The table below lists the calculated change in volume per atom and maximum gap near the Fermi level of 17 point defects in crystals that contain oxygen, obtained with HSE06 in the unnamed plane-wave code.

\begin{tabular}{lrrrr}
\hline
crystal & crystal structure & defect & change in volume (\%) & max. gap near the Fermi level (eV) \\
\hline
Al2O3 & R-3c & Bi-doped, cell of 70 atoms & 3.1 & 5.65 \\
ZrSiO4 & I4\_1/a & As-doped, cell of 24 atoms & 7.7 & 1.61 \\
SrSc2O4 & Cmcm & Bi-doped, cell of 42 atoms & 2.6 & 3.39 \\
BaSc2Se4O12 & P-1 & Bi-doped, cell of 38 atoms & 1.2 & 4.39 \\
PbTiO3 & P4mm & 8.33\% V & 0.3 & 3.23 \\
Ta2O5 & Cmmm & V-doped, cell of 28 atoms & -1.4 & 3.31 \\
Ba3Nb2O8 & R-3m & 3.12\% S & 2.3 & 5.32 \\
Bi2SeO2 & I4/mmm & As-doped, cell of 45 atoms & 0.6 & 1.41 \\
Si2N2O & Cmc2\_1 & 8.33\% Sb & 1.9 & 2.90 \\
MgO & rock salt & Pt-doped, cell of 54 atoms & 1.5 & 3.05 \\
SrTiO3 & I4/mcm & Ba-doped, cell of 40 atoms & 6.9 & 1.89 \\
ZrO2 & Pca2\_1 & Ti-doped, cell of 48 atoms & -0.3 & 4.85 \\
LiNb3O8 & Cmcm & Pt-doped, cell of 48 atoms & -0.3 & 2.70 \\
BaMoO4 & I4\_1/a & 12.5\% Sr & -1.5 & 5.68 \\
HfO2 & P4\_2/nmc & 25\% W & -2.9 & 2.90 \\
BaAl2O4 & P6\_322 & S-doped, cell of 42 atoms & 4.5 & 5.29 \\
SrWO4 & I4\_1/a & 10\% Lu & -2.4 & 5.57 \\
\hline
\end{tabular}

Plotted against each other, maximum gap near the Fermi level and change in volume per atom would show no clear trend in this table. Similar maximum gap near the Fermi level does not guarantee similar change in volume per atom, as Bi-doped Al2O3 (5.65 eV, 3.1 %) and SrWO4 with 10% Lu (5.57 eV, -2.4 %) show.